The table lists the density, volume per atom and formation energy of 9 crystals of three elements, calculated with MACE-MPA-0 in MACE.

```json
[
  {"crystal": "ZnBe5O6", "structure": "P31m", "density (g/cm³)": 3.6, "volume per atom (Å³)": 7.835, "formation energy (eV/atom)": -2.62},
  {"crystal": "NaNbO3", "structure": "Amm2", "density (g/cm³)": 4.1, "volume per atom (Å³)": 13.138, "formation energy (eV/atom)": -2.57},
  {"crystal": "Rb3Ca2Cl7", "structure": "I4/mmm", "density (g/cm³)": 2.4, "volume per atom (Å³)": 33.471, "formation energy (eV/atom)": -2.31},
  {"crystal": "BaBiO3", "structure": "Fm-3m", "density (g/cm³)": 7.6, "volume per atom (Å³)": 17.313, "formation energy (eV/atom)": -1.96},
  {"crystal": "Ti2CN", "structure": "Pmm2", "density (g/cm³)": 5.1, "volume per atom (Å³)": 9.827, "formation energy (eV/atom)": -1.37},
  {"crystal": "TiSiGe", "structure": "Fdd2", "density (g/cm³)": 5.5, "volume per atom (Å³)": 15.021, "formation energy (eV/atom)": -0.46},
  {"crystal": "CdSnTe2", "structure": "R-3m", "density (g/cm³)": 6.6, "volume per atom (Å³)": 30.721, "formation energy (eV/atom)": -0.33},
  {"crystal": "HgZnTe2", "structure": "P6_3mc", "density (g/cm³)": 6.5, "volume per atom (Å³)": 33.272, "formation energy (eV/atom)": -0.32},
  {"crystal": "TaCo6W", "structure": "P-6m2", "density (g/cm³)": 12.5, "volume per atom (Å³)": 11.919, "formation energy (eV/atom)": -0.14}
]
```

A higher density is, for most entries, accompanied by a higher formation energy. One exception concerns BaBiO3 and TiSiGe. The density is higher for BaBiO3 (7.6 g/cm³) than for TiSiGe (5.5 g/cm³), whereas the formation energy is lower for BaBiO3 (−1.96 eV/atom) than for TiSiGe (−0.46 eV/atom). For the crystals that contain oxygen, 3 in number, the formation energy averages −2.38 eV/atom. The others average −0.82 eV/atom.